### Calculated surface energy, work function and mean nearest-neighbour distance for films that contain molybdenum

For 10 films that contain molybdenum, we calculated the surface energy, work function and mean nearest-neighbour distance with PBE, using GPAW, and collect the results here.

```
crystal          crystal structure    film  surface energy (J/m²)  work function (eV)  mean nearest-neighbour distance (Å)
TlMo3Te3(10-10)             P6_3/m   8.4 Å                   0.08               3.612                               2.8268
TiMo(100)                     Cmmm   7.9 Å                   2.39               3.634                               2.6035
TiMoC2(10-10)                 R-3m   5.3 Å                   3.08               4.158                               1.9901
MoSi2(0001)                 P6_222  11.0 Å                   2.00               4.184                               2.5090
WMoSi4(110)                 P4/mmm   9.1 Å                   2.20               4.290                               2.5446
MoP(11-20)                 WC type   8.1 Å                   2.40               4.545                               2.4219
MoSiC2(11-20)               P6_3mc   7.8 Å                   1.82               4.619                               1.9003
TaMo5(010)                    Cmmm   6.7 Å                   2.92               4.648                               2.7118
WMo(010)                      Cmmm   6.7 Å                   3.11               4.760                               2.6877
MoB4(110)                     Immm  10.2 Å                   1.98               5.045                               1.8332
```

Here the surface energy does not follow the work function in any obvious way. The highest surface energy in the table belongs to WMo(010) (3.11 J/m²), the lowest to TlMo3Te3(10-10) (0.08 J/m²).